Crystals of space group P3m1, with calculated effective hole mass, formation energy, density and band gap

Each row holds one of 13 crystals of space group P3m1. The columns give the effective hole mass, formation energy, density and band gap, calculated with r2SCAN in VASP.

```
crystal      hole mass (mₑ)  formation energy (eV/atom)  density (g/cm³)  band gap (eV)
Al2BN3                 0.79                     -1.2750              3.3           5.00
Zn2BeS3                0.46                     -1.0211              3.7           3.40
Al2Ga6AsP7             0.34                     -0.5498              3.9           1.61
Al3Sb2As               0.22                     -0.3415              4.1           0.83
AlGa2As3               0.17                     -0.5153              4.7           1.24
MgCd7Se8               0.34                     -0.8411              5.2           1.22
Zn2Cd4Se5S             0.35                     -0.7659              5.3           1.16
ZnPb3Se2S2             0.63                     -0.5492              5.9           1.27
Zn5HgTe6               0.26                     -0.4921              6.0           0.92
Ba3SrTaNbO9            1.87                     -3.2676              6.5           3.63
Sn2PbTe2Se             0.08                     -0.3902              6.9           0.36
LuMgCuAs2              0.22                     -0.9315              6.9           0.52
CuBiNF                 2.50                     -0.2867              7.5           0.53
```

A larger band gap tends to go with a lower formation energy. The rule does not hold for every pair. AlGa2As3 and LuMgCuAs2 go against this tendency. AlGa2As3 has the larger band gap of the two (1.24 eV against 0.52 eV). Yet its formation energy is higher (-0.5153 eV/atom against -0.9315 eV/atom). The band gap ranges from 0.36 eV for Sn2PbTe2Se to 5.00 eV for Al2BN3.